## Computed density of states near the Fermi level and defect formation energy across tin vacancies

Below you'll find density of states near the Fermi level and defect formation energy of 10 tin vacancies, as calculated with PBEsol in VASP.

| crystal | crystal structure | defect | DOS within 0.4 eV of the Fermi level (states/eV per atom) | defect formation energy (eV) |
|---|---|---|---|---|
| SnC | R3m | Sn vacancy (site 4 of 4), cell of 31 atoms | 0.220 | 5.9 |
| Ni3Sn | P6_3/mmc | Sn vacancy, cell of 23 atoms | 0.984 | 3.6 |
| Ge4Sn | Imm2 | Sn vacancy, cell of 29 atoms | 0.250 | 2.5 |
| La2ZnPd2Sn | Pc | Sn vacancy, cell of 23 atoms | 0.701 | 2.1 |
| Sn | P6_3/mmc | Sn vacancy (site 1 of 2), cell of 31 atoms | 0.321 | 1.8 |
| Cu6GeSn | Pmm2 | Sn vacancy, cell of 31 atoms | 0.288 | 1.7 |
| CoSn2 | I4/mcm | Sn vacancy, cell of 23 atoms | 0.672 | 1.6 |
| SnAs | rock salt | Sn vacancy, cell of 31 atoms | 0.405 | 1.3 |
| InSnPBr | R3m | Sn vacancy, cell of 27 atoms | 0.354 | 0.6 |
| Ge3Sn | P3m1 | Sn vacancy (next to 1 Ge and 3 Sn), cell of 35 atoms | 0.221 | 0.1 |

Defect formation energy and density of states near the Fermi level show no clear relation here. The highest defect formation energy in the table belongs to the Sn vacancy in SnC at 5.9 eV, and the lowest to the Sn vacancy in Ge3Sn at 0.1 eV.

All defects here are neutral, with energies given for atoms exchanged with the pure elements.